# Effective hole mass and formation energy of crystals of 5 elements

This entry covers 6 crystals of 5 elements. Their effective hole mass and formation energy were calculated with PBE, using GPAW.

```
crystal	structure	hole mass (mₑ)	formation energy (eV/atom)
InCd2SbS4Br2	Cm	0.8	-0.59
ZrHfTiGeO8	I-4	2.2	-2.88
AlInBAs2P	C222_1	0.2	-0.07
Al2B2AsPN2	P3m1	0.3	-0.62
Zr2HfSnPb4O12	I4mm	0.7	-2.21
Mg2Sc2GaInC4	I-42m	4.7	0.46
```

Mg2Sc2GaInC4 has the highest formation energy in the table, at 0.46 eV/atom. ZrHfTiGeO8 has the lowest, at -2.88 eV/atom. In this set, the formation energy does not follow the effective hole mass in any clear way. The 3 crystals that contain indium have a mean formation energy of -0.07 eV/atom. The others have a mean of -1.90 eV/atom.